Results for crystals that contain tantalum: elastic constant C13, bulk modulus and formation energy

For 7 crystals that contain tantalum, the elastic constant C13, bulk modulus and formation energy were calculated with PET-OMat-S, using UPET, and are collected in the following table.

| crystal | C13 (GPa) | bulk modulus (GPa) | formation energy (eV/atom) |
|---|---|---|---|
| TiTa2Ru3 (P4/mmm) | 197.06 | 233.04 | -0.454 |
| Ta2Nb3N5 (P-6m2) | 148.49 | 329.37 | -1.173 |
| TaMnAl10 (P312) | 68.96 | 106.32 | -0.145 |
| TaSnPbC (P3m1) | 35.18 | 61.39 | 0.706 |
| TiTaVC3 (P3m1) | 163.35 | 275.12 | -0.676 |
| TiTaCo3Ru3 (P4mm) | 193.29 | 221.70 | -0.195 |
| Ta2Co9W (R3m) | 126.81 | 231.89 | -0.197 |

Of all crystals listed, Ta2Nb3N5 has the highest bulk modulus, at 329.37 GPa, and TaSnPbC the lowest, at 61.39 GPa. In this table, the ranking by formation energy is exactly opposite to the ranking by bulk modulus.